We calculated the work function and density of states near the Fermi level of 13 films that contain tantalum with r2SCAN, running the calculations in the unnamed code. The table gathers the results. The geometry of each crystal comes from an earlier relaxation with PBE, a separate method.

```
crystal,crystal structure,film,work function (eV),DOS within 0.2 eV of the Fermi level (states/eV per atom)
TaCo3Ir3Si3Ge2(100),–,"14 Å, Ta at the surface",4.10,0.426
YTaGa6(100),I4mm,10.0 Å,4.02,0.388
Hf3TaCdPt(100),–,"12 Å, Ta at the surface",4.03,1.065
HfTaNb2N4(11-20),P3m1,6.0 Å,4.00,0.535
Zr3Ta2C5(100),R-3m,8.4 Å,4.66,0.452
Ta5Nb2N7(11-20),–,"10 Å, Nb at the surface",4.06,0.421
TaNi3(100),Pmmn,8.5 Å,4.86,0.679
Ta3SiGe5(001),C2,13.5 Å,4.55,0.496
TaVC2(11-20),R-3m,4.6 Å,4.14,0.552
TaW3(0001),R-3m,5.6 Å,4.06,0.886
Ti3Ta3Cu2Ru4(10-10),P-3m1,11.4 Å,3.93,0.637
TaN(11-20),–,"10 Å, Ta at the surface",4.59,0.416
TaWSi2Ge2(100),C2/m,4.1 Å,4.49,0.763
```

For density of states near the Fermi level, the table runs from 0.388 states/eV per atom for YTaGa6(100) up to 1.065 states/eV per atom for Hf3TaCdPt(100). Knowing the density of states near the Fermi level of a crystal in this table tells you little about its work function.